For 11 films with (010) faces, the work function, surface energy and mean nearest-neighbour distance are given in the following table. The values were obtained from calculations with PBE in Quantum ESPRESSO 7.5.

```
crystal          crystal structure    film  work function (eV)  surface energy (J/m²)  mean nearest-neighbour distance (Å)
ZrHf2MoC4(010)                C2/m   4.9 Å                 3.7                    3.1                                2.164
ZrHfCo4Si4(010)               C2/m   7.5 Å                 4.5                    2.6                                2.339
ZrTiN(010)                    Cmmm   7.7 Å                 3.4                    2.4                                2.138
Zr2HfTiN2(010)                Amm2  15.4 Å                 3.4                    2.2                                2.178
CoNiSiGe(010)               Pmn2_1   5.3 Å                 4.7                    2.0                                2.346
Ti2SiGe(010)                  C2/m   3.7 Å                 3.8                    1.6                                2.625
AlPd2(010)                    Pnma   6.2 Å                 4.7                    1.6                                2.537
MoP2(010)                   Cmc2_1  11.2 Å                 4.8                    1.3                                2.280
PdSi(010)                     Pnma   5.2 Å                 4.6                    1.2                                2.410
NbAs2(010)                    C2/m   3.4 Å                 5.0                    1.1                                2.465
CoTe2(010)                    Pnnm   6.3 Å                 4.8                    0.4                                2.558
```

As a rule, crystals with a higher surface energy are seen to have a smaller work function, although there are exceptions. Not all crystals follow the trend, as ZrHfCo4Si4(010) and Zr2HfTiN2(010) show. The surface energy is higher for ZrHfCo4Si4(010) (2.6 J/m² versus 2.2 J/m²), but the work function of ZrHfCo4Si4(010), 4.5 eV, is larger than that of Zr2HfTiN2(010), 3.4 eV. For the 3 crystals that contain titanium, the work function averages 3.5 eV. The remaining crystals average 4.6 eV.